For 9 crystals of space group C2 that contain oxygen, we report the band gap and volume per atom as obtained from calculations with PBEsol, run in VASP 6.6.1.

```
crystal	band gap (eV)	volume per atom (Å³)
AlGaCu2Se2O2	0.0	15.695
YHf2InO7	3.4	15.406
YScTi2O7	3.7	13.723
V2CuBiO7	0.4	13.283
Nb6Si2CO3	0.0	12.728
Mg3Zn2HgO6	0.9	12.647
Sn3CO8	1.1	12.408
InCuH2O2	0.0	11.375
Li4C2SO5	3.6	10.912
```

Splitting the table into the 3 crystals that contain copper and all others gives mean band gaps of 0.1 eV and 2.1 eV, respectively. In this table, the band gap and the volume per atom show no clear relation to each other.